**Results for crystals with the zinc-blende structure: elastic constant C11 and lattice parameter a**

The table below lists 12 crystals with the zinc-blende structure with their elastic constant C11 and lattice parameter a. All values were calculated with optB88-vdW in CP2K 2026.2.

```json
[
  {"crystal": "AlP", "C11 (GPa)": 128.5, "a (Å)": 5.503},
  {"crystal": "SiGe", "C11 (GPa)": 129.2, "a (Å)": 5.619},
  {"crystal": "SnC", "C11 (GPa)": 190.7, "a (Å)": 5.124},
  {"crystal": "AlSb", "C11 (GPa)": 77.1, "a (Å)": 6.238},
  {"crystal": "GaAs", "C11 (GPa)": 93.7, "a (Å)": 5.780},
  {"crystal": "TaC", "C11 (GPa)": 328.2, "a (Å)": 4.822},
  {"crystal": "SiC", "C11 (GPa)": 392.9, "a (Å)": 4.377},
  {"crystal": "AlN", "C11 (GPa)": 285.5, "a (Å)": 4.391},
  {"crystal": "GaP", "C11 (GPa)": 123.3, "a (Å)": 5.523},
  {"crystal": "AlAs", "C11 (GPa)": 105.5, "a (Å)": 5.735},
  {"crystal": "GaN", "C11 (GPa)": 249.4, "a (Å)": 4.567},
  {"crystal": "TiC", "C11 (GPa)": 196.6, "a (Å)": 4.728}
]
```

Looking at the elastic constant C11 column, the values range from 77.1 GPa for AlSb up to 392.9 GPa for SiC. In most cases, the crystal with the higher elastic constant C11 has the smaller lattice parameter a. This does not hold for TaC and GaN. The elastic constant C11 of TaC is higher (328.2 GPa against 249.4 GPa), but its lattice parameter a of 4.822 Å is larger than the 4.567 Å of GaN.